**Calculated formation energy and net spin moment per atom of crystals of space group I-43m**

Calculations with PBE+U in VASP 6.6.1 give the formation energy and net spin moment per atom for the 18 crystals of space group I-43m in the table below.

```
crystal      formation energy (eV/atom)  net moment per atom (μB)
K3CrO3                            -1.73                      0.00
Ni3As4O6F6                        -1.94                      0.10
Ni3Bi4O6F6                        -2.00                      0.10
Li16EuAl12                        -0.12                      0.25
Na10EuSn12                        -0.28                      0.30
Na10GdSn12                        -0.27                      0.31
Ba4NbV6O16                        -2.76                      0.41
Ba4V7O16                          -2.69                      0.41
Sr4Mn6MoO16                       -2.34                      0.89
Gd4ScRu24                          0.05                      0.97
Eu4LuHg24                         -0.22                      1.00
Eu6Pd6P17                         -0.74                      1.41
Eu6Co6P17                         -0.66                      1.42
Eu3Ir4Ge4                         -0.64                      1.93
Eu3Ir4Sn4                         -0.51                      1.93
Eu3Ga4Ni4                         -0.44                      1.94
Eu3Al4Ni4                         -0.37                      1.94
Eu3Au4Sn4                         -0.52                      1.94
```

The formation energy ranges from -2.76 eV/atom for Ba4NbV6O16 up to 0.05 eV/atom for Gd4ScRu24. Knowing the formation energy of a crystal in this table tells us little about its net spin moment per atom.